Below are the density, Poisson's ratio and elastic constant C11 of 9 crystals that contain hafnium. They were calculated with MACE-MPA-0+D3(BJ). The program was MACE 0.3.16. The column for mean atomic mass needs no calculation. It is taken from the chemical formula.

| crystal | density (g/cm³) | Poisson's ratio | mean atomic mass (u) | C11 (GPa) |
|---|---|---|---|---|
| Sr2HfTiO6 (P4/mmm) | 6.3 | 0.2478 | 49.76 | 313.46 |
| Li2HfTeO6 (R3) | 6.4 | 0.2128 | 41.60 | 232.33 |
| Hf3SiO8 (P-43m) | 9.2 | 0.3296 | 57.63 | 411.46 |
| Sr2HfSnO6 (P4/m) | 7.0 | 0.2456 | 56.84 | 248.74 |
| Hf3TiO8 (P-43m) | 9.2 | 0.4229 | 59.28 | 412.30 |
| HfCdCl6 (R3) | 3.9 | 0.2644 | 62.95 | 32.62 |
| Zr2Hf3Se10 (P-3m1) | 6.9 | 0.1812 | 100.51 | 111.68 |
| Hf2SO (P-6m2) | 12.1 | 0.3823 | 101.26 | 279.10 |
| Sr3HfGeO7 (I4mm) | 6.4 | 0.2511 | 52.16 | 269.58 |

Hf3TiO8 has the highest Poisson's ratio in the table, at 0.4229. Zr2Hf3Se10 has the lowest, at 0.1812. As a rule, a higher Poisson's ratio goes with a higher elastic constant C11 in this table. Compare HfCdCl6 with Sr2HfSnO6. The Poisson's ratio is higher for HfCdCl6 (0.2644 against 0.2456). The elastic constant C11 is lower for HfCdCl6 (32.62 GPa against 248.74 GPa). This runs against the tendency.